Using VASP at the PBE+rVV10L level, we calculated the ionisation energy and minimum direct gap of 15 sheets that contain selenium. The table summarizes the results. Prior relaxation of the structures used PBE+D3(BJ).

\begin{tabular}{lrrr}
\hline
crystal & form & ionisation energy (eV) & minimum direct gap (eV) \\
\hline
Sb2Se3 & 2 layers & 4.99 & 0.850 \\
SnSe2 & 2 layers & 5.96 & 0.919 \\
HfSe2 & single layer & 5.49 & 1.450 \\
As2Se3 & 2 layers & 5.21 & 0.775 \\
PtSeS & 3 layers & 5.02 & 0.597 \\
PtSnSe4 & single layer & 5.45 & 1.245 \\
HfSeS & 4 layers & 5.70 & 1.526 \\
Hf2Se3S & 3 layers & 5.57 & 0.464 \\
Bi2Se3 & single layer & 5.95 & 1.291 \\
ZrSe2 & 2 layers & 5.50 & 1.040 \\
Ti2SeS3 & single layer & 6.26 & 0.452 \\
GaSe & single layer & 5.87 & 2.115 \\
Bi2TeSe2 & parallel, Se over Te & 5.52 & 0.706 \\
GaInSe2 & 2 layers & 5.57 & 1.233 \\
BiSbTe2Se & 2 layers & 4.94 & 0.486 \\
\hline
\end{tabular}

Knowing the ionisation energy of a crystal in this table says little about its minimum direct gap. GaSe has the largest minimum direct gap in the table at 2.115 eV, while Ti2SeS3 has the smallest at 0.452 eV. HfSe2 and Bi2TeSe2 have nearly the same ionisation energy (5.49 eV and 5.52 eV) but clearly different minimum direct gaps (1.450 eV and 0.706 eV).